# Crystals that contain cobalt, calculated minimum optical phonon frequency and elastic constant C12

For 10 crystals that contain cobalt, minimum optical phonon frequency and elastic constant C12 were calculated with MACE-MPA-0, using MACE 0.3.16.

\begin{tabular}{lrrr}
\hline
crystal & structure & min. optical phonon at Γ (cm⁻¹) & C12 (GPa) \\
\hline
CoRuMo2 & P4/mmm & 106.07 & 147.69 \\
Co2NiCu2 & R3m & 77.21 & 120.37 \\
CoW4P & P4/mcc & 57.12 & 244.04 \\
CoCuW6 & Pm-3 & 72.63 & 144.52 \\
Ti3NbCo8 & R3m & 63.21 & 150.61 \\
NbCo6Si3Ge3 & P6mm & -61.76 & 129.67 \\
FeCoPt & I4mm & 114.81 & 77.46 \\
TiAlCo6 & P4/mmm & 133.67 & 123.24 \\
FeCoSn2 & P6/mmm & 63.78 & 101.31 \\
Mg2Co3Pd3C2 & P-4m2 & 24.36 & 87.78 \\
\hline
\end{tabular}

The elastic constant C12 does not follow the minimum optical phonon frequency in any clear way here. Of all crystals here, TiAlCo6 has the highest minimum optical phonon frequency and NbCo6Si3Ge3 the lowest. Where the table shows a negative frequency, the mode is imaginary. The structure in this form is then not stable.